Calculated electron affinity, ionisation energy and band gap of single layers

Using GPAW, PBE+D3(BJ) calculations were carried out for 11 single layers. The table holds their calculated electron affinity, ionisation energy and band gap.

| crystal | electron affinity (eV) | ionisation energy (eV) | band gap (eV) |
|---|---|---|---|
| TaWS4 | 5.633 | 5.768 | 0.00 |
| HfTeS | 5.175 | 5.239 | 0.00 |
| Ta2ZnS4 | 5.222 | 5.441 | 0.22 |
| TiSn2Se2S4 | 5.737 | 5.754 | 0.27 |
| Sb2S2O | 4.112 | 4.414 | 0.30 |
| Zr2Hf2Se3S5 | 5.243 | 5.862 | 0.62 |
| ZrHf2Se3S3 | 5.102 | 5.766 | 0.66 |
| Y2Te2Se | 4.880 | 5.687 | 0.81 |
| WS3 | 4.694 | 5.825 | 1.13 |
| YBr3 | 3.455 | 7.506 | 4.05 |
| AlHO2 | 1.410 | 5.683 | 4.27 |

Crystals with a larger band gap mostly had a smaller electron affinity. An exception appeared between TiSn2Se2S4 and HfTeS. The band gap was 0.27 eV for TiSn2Se2S4 and 0.00 eV for HfTeS, but the electron affinity was 5.737 eV and 5.175 eV, so the electron affinity of TiSn2Se2S4 was larger.